Calculated c-axis Drude plasma energy and maximum atomic spin moment of crystals that contain carbon

The table lists the c-axis Drude plasma energy and maximum atomic spin moment of 7 crystals that contain carbon, calculated with PBE in VASP.

| crystal | structure | c-axis Drude plasma energy (eV) | max. spin moment of an atom (μB) |
|---|---|---|---|
| Zr2CrCN2 | P-3m1 | 4.716 | 2.41 |
| ZrCrCN | R3m | 4.704 | 2.36 |
| HfCrWC3 | P3m1 | 3.040 | 1.98 |
| HfCrC2 | R-3m | 4.651 | 1.70 |
| TaVC2 | P-6m2 | 6.566 | 0.54 |
| NbVC2 | P-6m2 | 6.443 | 0.51 |
| TiVCN | P3m1 | 3.932 | 0.37 |

In this table, the c-axis Drude plasma energy and the maximum atomic spin moment show no clear relation. Averaged over the 3 crystals that contain vanadium, the c-axis Drude plasma energy is 5.647 eV. Over the remaining crystals it is 4.278 eV. The c-axis Drude plasma energy is highest for TaVC2, at 6.566 eV, and lowest for HfCrWC3, at 3.040 eV.